# The change in volume per atom, substitution energy and distance to the site's neighbours of yttrium-doped crystals

Below are calculated change in volume per atom, substitution energy and distance to the site's neighbours for 12 yttrium-doped crystals. The calculations used PET-OMat-S and ran in UPET.

| crystal | crystal structure | defect | change in volume (%) | substitution energy (eV) | mean distance to neighbours (Å) |
|---|---|---|---|---|---|
| SrPt2 | cubic Laves | Y-doped, cell of 24 atoms | -0.9 | -0.5 | 3.2574 |
| CaSO4 | Cmcm | Y-doped, cell of 48 atoms | -0.7 | -0.4 | 2.4126 |
| NdPt2 | cubic Laves | Y-doped, cell of 24 atoms | -0.5 | -0.1 | 3.2468 |
| HfN | rock salt | Y-doped, cell of 32 atoms | 1.3 | 0.1 | 2.3401 |
| CuScO2 | P6_3/mmc | Y-doped, cell of 32 atoms | 2.4 | 0.2 | 2.2415 |
| ScPt3 | Cu3Au type | Y-doped, cell of 32 atoms | 1.2 | 0.3 | 2.8872 |
| BaMn2As2 | I4/mmm | Y-doped, cell of 25 atoms | -3.0 | 0.5 | 3.5991 |
| ZrHf | WC type | Y-doped, −3% biaxial strain in the (0001) plane, cell of 36 atoms | 0.3 | 0.6 | 3.1681 |
| SrHfO3 | I4/mcm | Y-doped, cell of 30 atoms | -1.3 | 0.7 | 2.6144 |
| HfNbC2 | Pmmm | Y-doped, +0.8% biaxial strain in the (100) plane, cell of 32 atoms | 0.7 | 1.7 | 2.3578 |
| SrCaF4 | P4/mmm | Y-doped, cell of 24 atoms | 1.2 | 1.7 | 2.3460 |
| ZrHf2SnO8 | Pmmm | Y-doped, cell of 24 atoms | 2.8 | 2.8 | 2.2334 |

In most cases, the crystal with the larger change in volume per atom has the smaller distance to the site's neighbours. The tendency does not hold for Y-doped NdPt2 and Y-doped SrHfO3. With -0.5 % against -1.3 %, Y-doped NdPt2 has the larger change in volume per atom, but with 3.2468 Å against 2.6144 Å, its distance to the site's neighbours is larger. At the top for change in volume per atom stands Y-doped ZrHf2SnO8, with 2.8 %. At the bottom stands Y-doped BaMn2As2, with -3.0 %.

Each defect is neutral. Its energy is given for atoms exchanged with the pure elements.